## Calculated band gaps of crystals of space group Fm-3m

For 18 crystals of space group Fm-3m, the band gaps were calculated in VASP 6.6.1 at the G0W0@PBE level and are listed in the table. Structures come from an earlier relaxation with PBEsol. Only the mean atomic mass is not a calculated value. It is derived from the formula.

| crystal | band gap (eV) | mean atomic mass (u) |
|---|---|---|
| Cs2LiAlH6 | 4.101 | 31 |
| LaScAl2O6 | 3.319 | 33 |
| Mg2OsH6 | 4.667 | 27 |
| Na2TaNbO6 | 2.945 | 42 |
| K3Bi | 0.770 | 82 |
| Ba2TiPbO6 | 2.551 | 63 |
| Sr2HfSnO6 | 5.720 | 57 |
| Rb2MgZnH6 | 1.843 | 27 |
| NaPF6 | 12.335 | 21 |
| Sr2ZrHfO6 | 5.100 | 54 |
| Rb2SiF6 | 11.445 | 35 |
| Rb2SnCl6 | 5.014 | 56 |
| Ba2LaTaO6 | 4.838 | 69 |
| Tl2SnCl6 | 4.247 | 82 |
| Ba2TaAlO6 | 5.271 | 58 |
| Ca2RuH6 | 3.857 | 21 |
| Rb2PdCl6 | 3.423 | 54 |
| TiSnPb2O6 | 3.906 | 68 |

NaPF6 has the largest band gap, at 12.335 eV. K3Bi has the smallest, at 0.770 eV. In this set, the mean atomic mass does not follow the band gap in any clear way. Similar band gaps do not imply similar mean atomic masses: Ca2RuH6 and TiSnPb2O6 have band gaps of 3.857 eV and 3.906 eV but mean atomic masses of 21 u and 68 u.